**Crystals that contain sulfur: effective hole mass and minimum direct gap**

For 12 crystals that contain sulfur, we calculated effective hole mass and minimum direct gap with LDA in SIESTA 5.4.2. The results are in the table. The structures were relaxed beforehand with r2SCAN+D3(BJ). The mean atomic mass was not computed. It is taken from each formula.

| crystal | structure | hole mass (mₑ) | mean atomic mass (u) | minimum direct gap (eV) |
|---|---|---|---|---|
| H2C4SN | P2_1/c | 2.591 | 12 | 2.8 |
| Mo4Te6SeS | Pm | 1.448 | 105 | 0.6 |
| Si3GeS8 | I-42m | 0.888 | 34 | 1.2 |
| HfSeS | C2/m | 0.242 | 97 | 0.5 |
| WMo3S8 | Imm2 | 0.723 | 61 | 1.5 |
| Ga7InSe7S | P3m1 | 0.244 | 74 | 0.7 |
| W4Se5S3 | P3m1 | 0.842 | 102 | 1.1 |
| Pt2Sn3S10 | C2/m | 1.159 | 71 | 1.4 |
| In6Se5S | Cm | 0.114 | 93 | 0.3 |
| Bi4Te3S3 | R3m | 0.333 | 131 | 0.4 |
| CdSe4S | Pmn2_1 | 0.419 | 77 | 0.6 |
| Sb4Se3S3 | Pmn2_1 | 0.877 | 82 | 1.0 |

Crystals with a larger effective hole mass mostly have a larger minimum direct gap as well. Not all crystals follow this. Mo4Te6SeS has a larger effective hole mass than WMo3S8, 1.448 mₑ against 0.723 mₑ. Its minimum direct gap, 0.6 eV, is still smaller than the 1.5 eV of WMo3S8. Across the table, the effective hole mass ranges from 0.114 mₑ for In6Se5S to 2.591 mₑ for H2C4SN.

Whether every crystal here can be made is not clear from these calculations. Some are hypothetical.